The numbers below are calculated, not measured: formation energy, band gap and mean nearest-neighbour distance for 9 crystals of space group Cm, obtained with PBE+D3(BJ) in VASP. The mean atomic mass column needs no calculation at all, since the formula fixes it.

| crystal | mean atomic mass (u) | formation energy (eV/atom) | band gap (eV) | mean nearest-neighbour distance (Å) |
|---|---|---|---|---|
| CaMgBr2Cl2 | 49.2 | -2.117 | 4.48 | 2.612 |
| AlAuBr2Cl2 | 75.8 | -0.913 | 1.33 | 2.357 |
| W3MoTeS7 | 83.3 | -0.837 | 0.85 | 2.426 |
| Nb2PdSe3S3 | 69.5 | -0.811 | 0.00 | 2.459 |
| HfSn3Se8 | 97.2 | -0.580 | 0.00 | 2.706 |
| Ga5InSe6 | 78.1 | -0.536 | 0.65 | 2.480 |
| Bi2Sb2TeS5 | 94.9 | -0.370 | 0.31 | 2.757 |
| InB5P2N4 | 23.9 | -0.186 | 0.00 | 1.584 |
| Sb4As3I3 | 109.3 | -0.140 | 0.00 | 2.851 |

Looking down the columns, crystals with a higher formation energy usually show a smaller band gap. Compare Bi2Sb2TeS5 with Nb2PdSe3S3. Although Bi2Sb2TeS5 has the higher formation energy, -0.370 eV/atom against -0.811 eV/atom, its band gap of 0.31 eV is larger than that of Nb2PdSe3S3, 0.00 eV.

Not every crystal in this list can necessarily be made. Calculations of this kind cannot show that, and some of the entries exist only on paper.